Substitution energy, density of states near the Fermi level and distance to the site's neighbours for point defects in crystals that contain nitrogen

The table lists the substitution energy, density of states near the Fermi level and distance to the site's neighbours of 6 point defects in crystals that contain nitrogen, calculated with r2SCAN in the unnamed code.

| crystal | crystal structure | defect | substitution energy (eV) | DOS within 0.4 eV of the Fermi level (states/eV per atom) | mean distance to neighbours (Å) |
|---|---|---|---|---|---|
| Ta2CN | Cmc2_1 | S-doped, cell of 32 atoms | 1.15 | 0.476 | 2.381 |
| NbN | NiAs type | Pt-doped, cell of 36 atoms | 5.40 | 0.220 | 2.380 |
| MoN | P6_3/mmc | Zn-doped, cell of 32 atoms | 1.30 | 0.354 | 2.251 |
| ZrN | rock salt | Ta-doped, cell of 54 atoms | 1.98 | 0.318 | 2.246 |
| VMoN2 | P-6m2 | Ta-doped, cell of 36 atoms | 0.36 | 0.451 | 2.132 |
| W2N3 | – | C-doped, sheet, cell of 35 atoms | 2.26 | 0.354 | 2.021 |

Sorting by density of states near the Fermi level roughly reverses the order by substitution energy: a higher density of states near the Fermi level mostly goes with a lower substitution energy. S-doped Ta2CN goes against this tendency. Its density of states near the Fermi level is higher than that of Ta-doped VMoN2 (0.476 states/eV per atom against 0.451 states/eV per atom), yet its substitution energy is higher (1.15 eV against 0.36 eV). The highest substitution energy in the table belongs to Pt-doped NbN (5.40 eV), the lowest to Ta-doped VMoN2 (0.36 eV).

Only neutral defects are considered. Their energies assume atoms are exchanged with the pure elements.